Crystals of space group P3m1 and their calculated c-axis product of resistivity and mean free path and elastic constant C11

The c-axis product of resistivity and mean free path and elastic constant C11 given here for 17 crystals of space group P3m1 were obtained by calculation, with PBEsol as the method and the unnamed code as the code.

| crystal | c-axis product of resistivity and mean free path (×10⁻¹⁶ Ω m²) | C11 (GPa) |
|---|---|---|
| InAu2SnSb | 9.9 | 82.7 |
| TiCu | 20.6 | 96.7 |
| InAuPdGe | 13.2 | 110.0 |
| InCuAu2 | 12.7 | 129.0 |
| AuPd2SnSb | 13.8 | 153.8 |
| TiCuAg2 | 33.8 | 163.6 |
| NbGaN2 | 15.0 | 284.4 |
| CuAgRu | 10.1 | 314.3 |
| AlCuIr | 12.0 | 332.0 |
| AlNiRu | 11.2 | 353.7 |
| Al3NiIrRu | 14.6 | 358.4 |
| NiCuRu2 | 8.3 | 425.8 |
| AgIrRuMo | 14.7 | 435.9 |
| TiMoN | 10.7 | 463.2 |
| ZrHf2C2N | 22.0 | 510.4 |
| TiTaCN | 9.4 | 588.7 |
| Ta2NbCN2 | 87.6 | 609.1 |

Sorting the table by elastic constant C11 does not bring the c-axis product of resistivity and mean free path into any recognisable order. A mean elastic constant C11 of 569.4 GPa is found for the 3 crystals that contain carbon, and one of 264.5 GPa for the remaining crystals.